The table below lists the minimum direct gap, mean nearest-neighbour distance and bulk modulus of 20 crystals of four elements, all calculated with r2SCAN+rVV10 in the unnamed code.

| crystal | structure | minimum direct gap (eV) | mean nearest-neighbour distance (Å) | bulk modulus (GPa) |
|---|---|---|---|---|
| PbAs2Te2Se2 | R-3m | 0.537 | 2.854 | 37.32 |
| LaBiTe2O | P4/nmm | 0.792 | 2.730 | 54.41 |
| AlGaSbAs | R3m | 0.879 | 2.503 | 65.32 |
| ZrHf2TiS8 | P2/m | 0.865 | 2.498 | 39.03 |
| Al4TeSe2S | P3m1 | 1.899 | 2.471 | 30.15 |
| Ba2LaNbO6 | C2/m | 3.721 | 2.174 | 133.07 |
| Ba2TiPbO6 | Fm-3m | 2.095 | 2.174 | 155.81 |
| ScPb2SbO6 | P4/mmm | 2.743 | 2.151 | 164.94 |
| ZrTiPb2O6 | P4/mmm | 2.705 | 2.150 | 185.27 |
| Ba2TiPbO6 | P4mm | 2.046 | 2.140 | 132.78 |
| Ba3BPO3 | P6_3/mmc | 1.944 | 2.138 | 50.94 |
| Ba2ZrGeO6 | Amm2 | 3.324 | 2.082 | 129.87 |
| MgHf2ZnO6 | R3 | 5.212 | 2.028 | 171.15 |
| MgZnSn2O6 | R3 | 2.831 | 2.028 | 169.37 |
| Li2ZrWO6 | P4/m | 2.619 | 2.014 | 151.00 |
| HfZnGe2O5 | P3m1 | 0.388 | 2.007 | 55.43 |
| CaHfAl2O6 | P4/mmm | 3.376 | 1.958 | 223.97 |
| MgHfAl2O6 | P4/mmm | 3.684 | 1.944 | 224.94 |
| ScAlCu2O4 | P-3m1 | 2.413 | 1.878 | 167.08 |
| AlGaCu2O4 | P-3m1 | 2.672 | 1.873 | 185.72 |

On the whole, a larger minimum direct gap goes with a higher bulk modulus in this table. Not every pair follows this. Although Ba2LaNbO6 has a larger minimum direct gap than AlGaCu2O4 (3.721 eV against 2.672 eV), its bulk modulus is lower (133.07 GPa against 185.72 GPa). Likewise, Ba2ZrGeO6 and ScAlCu2O4 do not follow the tendency. For Ba2ZrGeO6 we find a minimum direct gap of 3.324 eV and a bulk modulus of 129.87 GPa, for ScAlCu2O4 a minimum direct gap of 2.413 eV and a bulk modulus of 167.08 GPa. So Ba2ZrGeO6 has the larger minimum direct gap, while its bulk modulus is lower. The 16 crystals that contain oxygen have a mean bulk modulus of 147.23 GPa. The others have a mean of 42.95 GPa. The bulk modulus ranges from 30.15 GPa for Al4TeSe2S up to 224.94 GPa for MgHfAl2O6.